This table covers 11 crystals that contain fluorine. For each crystal it gives the maximum atomic spin moment and band gap. The values come from calculations with PBEsol, run in GPAW. The geometries come from an earlier relaxation with PBE, a separate method.

```
crystal     structure  max. spin moment of an atom (μB)  band gap (eV)
KNaNiF4          I4mm                             1.582           1.48
HfMnF6          Fm-3m                             4.483           2.74
Fe2OF3           Amm2                             3.847           0.00
K2FeCuF6       P4/mmm                             3.901           0.00
NiF2           rutile                             1.720           0.46
LiCr2InF8        I422                             3.430           0.32
NaZr2CoF11       C2/m                             2.643           0.42
MgMn2F6         P-3m1                             4.491           1.96
VF2            rutile                             2.591           0.51
FeSnF4           Cmmm                             3.558           0.22
LiFeF4       I4_1/amd                             4.109           0.88
```

The mean band gap is 0.28 eV for the 4 crystals that contain iron. It is 1.13 eV for all other crystals. The maximum atomic spin moment does not follow the band gap in any clear way here.